The table below lists the gap between filled and empty levels and maximum atomic spin moment of 6 point defects in crystals that contain bromine, as calculated with PBE in SIESTA 5.4.2. All structures were relaxed beforehand with PBEsol, and these geometries were kept for the present calculations.

```
crystal    crystal structure                             defect  gap between filled and empty levels (eV)  max. spin moment of an atom (μB)
Hg3Te2Br2              I2_13         Bi-doped, cell of 28 atoms                                       0.1                               0.3
CrAsBr                   R3m   C interstitial, cell of 25 atoms                                       0.1                               2.7
Ba2BrClF2               P4mm   H interstitial, cell of 25 atoms                                       1.7                               0.7
Sb2S2IBr                   –                    16.7% Se, sheet                                       0.1                               0.4
CsBr               CsCl type  Li interstitial, cell of 33 atoms                                       0.0                               0.3
RbBr               rock salt       Rb vacancy, cell of 31 atoms                                       0.0                               0.1
```

A broad positive relation between maximum atomic spin moment and gap between filled and empty levels is observed: a larger maximum atomic spin moment mostly goes with a larger gap between filled and empty levels. A counterexample is the C interstitial in CrAsBr, whose maximum atomic spin moment (2.7 μB) is larger than that of the H interstitial in Ba2BrClF2 (0.7 μB) but whose gap between filled and empty levels (0.1 eV) is smaller than the value for the H interstitial in Ba2BrClF2 (1.7 eV). The maximum atomic spin moments range from 0.1 μB for the Rb vacancy in RbBr to 2.7 μB for the C interstitial in CrAsBr.